The table lists maximum shift of a host atom, defect formation energy and density of states near the Fermi level for 7 point defects in crystals that contain titanium, calculated with r2SCAN in the unnamed code.

```
crystal,crystal structure,defect,max. shift of a host atom (Å),defect formation energy (eV),DOS within 0.4 eV of the Fermi level (states/eV per atom)
Ti5Se4,I4/m,"Se interstitial, cell of 28 atoms",1.6,5.623,0.68
TiB,Pnma,"O interstitial, cell of 33 atoms",0.4,-2.574,0.45
TiAlIr2,P4/mmm,"O interstitial, cell of 33 atoms",0.3,-0.322,0.33
Ti4As3,I-43d,"Ti interstitial, cell of 29 atoms",0.3,4.929,0.68
Ti3TaSi4,Pmmm,"Ti-on-Si antisite (site 2 of 2), cell of 32 atoms",0.2,0.378,0.61
HfTi7Si8,Pm,"Si vacancy (site 3 of 8), cell of 31 atoms",0.2,2.616,0.49
ZrTi2N3,I4/mmm,"N vacancy (next to 2 Ti and 4 Zr), cell of 29 atoms",0.1,3.321,0.41
```

A higher density of states near the Fermi level tends to go with a higher defect formation energy in this set. Counterexample: the Ti-on-Si antisite in Ti3TaSi4, density of states near the Fermi level 0.61 states/eV per atom, defect formation energy 0.378 eV, against the N vacancy in ZrTi2N3, density of states near the Fermi level 0.41 states/eV per atom, defect formation energy 3.321 eV. The density of states near the Fermi level is higher for the Ti-on-Si antisite in Ti3TaSi4, the defect formation energy lower.

Defect energies are for neutral defects, with atoms exchanged with the pure elements.